In the table that follows, 6 crystals of two elements are listed together with their density of states at the Fermi level and maximum atomic spin moment, as calculated with r2SCAN in the unnamed plane-wave code. The crystal structures had been relaxed beforehand with PBEsol. The mean atomic mass is included for comparison. It is obtained from the formula rather than from the calculations.

```
crystal   structure  mean atomic mass (u)  DOS at the Fermi level (states/eV per atom)  max. spin moment of an atom (μB)
MnTe      rock salt                    91                                         0.37                             4.379
MnNi3    Cu3Au type                    58                                         0.42                             3.468
FeNi3    Cu3Au type                    58                                         0.62                             3.160
CoRh           Amm2                    81                                         0.92                             2.152
MnCo         P4/mmm                    57                                         1.12                             1.516
Co3Se4         C2/m                    70                                         0.47                             1.231
```

As a rule, though not without exceptions, the crystals with the higher densities of states at the Fermi level are those with the smaller maximum atomic spin moments. An exception is provided by CoRh and Co3Se4. The density of states at the Fermi level is higher for CoRh, at 0.92 states/eV per atom compared with 0.47 states/eV per atom, yet the maximum atomic spin moment of CoRh is larger, at 2.152 μB compared with 1.231 μB. The values of the maximum atomic spin moment extend from 1.231 μB, obtained for Co3Se4, up to 4.379 μB, obtained for MnTe.